This table holds surface energy, work function and density of states near the Fermi level for 9 films with (11-20) faces that contain nitrogen. The calculations used PBE as implemented in Quantum ESPRESSO 7.5.

| crystal | crystal structure | film | surface energy (J/m²) | work function (eV) | DOS within 0.2 eV of the Fermi level (states/eV per atom) |
|---|---|---|---|---|---|
| Ti4C3N(11-20) | R-3m | 7.6 Å | 3.38 | 3.868 | 0.33 |
| NbN(11-20) | NiAs type | 10.4 Å | 2.54 | 3.865 | 0.41 |
| VMoN2(11-20) | P-6m2 | 8.5 Å | 2.48 | 4.296 | 0.47 |
| TiNbN2(11-20) | P3m1 | 9.6 Å | 1.25 | 3.461 | 0.54 |
| Nb3CN2(11-20) | P-6m2 | 7.5 Å | 2.73 | 4.045 | 0.63 |
| TiSiN2(11-20) | R-3m | 5.6 Å | 2.16 | 4.089 | 0.63 |
| TiWN(11-20) | P3m1 | 4.5 Å | 2.60 | 3.370 | 0.67 |
| VWN2(11-20) | P-6m2 | 5.7 Å | 2.54 | 4.516 | 0.68 |
| NbMoN2(11-20) | P6_3/mmc | 5.8 Å | 2.47 | 3.859 | 0.92 |

Of all crystals here, Ti4C3N(11-20) has the highest surface energy (3.38 J/m²) and TiNbN2(11-20) the lowest surface energy (1.25 J/m²). There is no clear trend between surface energy and density of states near the Fermi level among these crystals.